### Table of minimum direct gaps for crystals of three elements

For 13 crystals of three elements, the minimum direct gaps were calculated with PBEsol using FLEUR, and the results are collected below. The mean atomic mass in the table is not a calculated result. It follows directly from the formula.

```
crystal          structure  mean atomic mass (u)  minimum direct gap (eV)
SrCd2As2             P-3m1                 92.46                     0.18
KNbO3                 P4mm                 36.00                     2.42
SrCa2F6              P-3m1                 31.31                     7.20
Cs2HfCl6             Fm-3m                 73.00                     4.16
CdPb2Se3             P-3m1                127.29                     0.42
MgSiO3                 R-3                 20.08                     6.14
ZrTiO4                P2/c                 33.85                     2.84
SrICl         half-Heusler                 83.32                     4.10
CsSnI3    cubic perovskite                126.46                     0.15
Ge3PbO8               Cmmm                 46.09                     0.30
AlGa2Sb3              P3m1                 88.62                     0.23
Cd4HgS5               Imm2                 81.05                     0.63
TlBiI4                Cmmm                153.49                     0.95
```

SrCa2F6 has the largest minimum direct gap in the table, at 7.20 eV, and CsSnI3 the smallest, at 0.15 eV. Crystals with a higher mean atomic mass mostly have a smaller minimum direct gap. TlBiI4 does not fit this tendency. Its mean atomic mass is higher than that of AlGa2Sb3 (153.49 u against 88.62 u), yet its minimum direct gap is larger (0.95 eV against 0.23 eV). SrICl and Ge3PbO8 are a further exception. SrICl has the higher mean atomic mass (83.32 u against 46.09 u), yet its minimum direct gap is larger (4.10 eV against 0.30 eV). Splitting the table helps here: 3 crystals contain cadmium, with a mean minimum direct gap of 0.41 eV, against 2.85 eV for the others.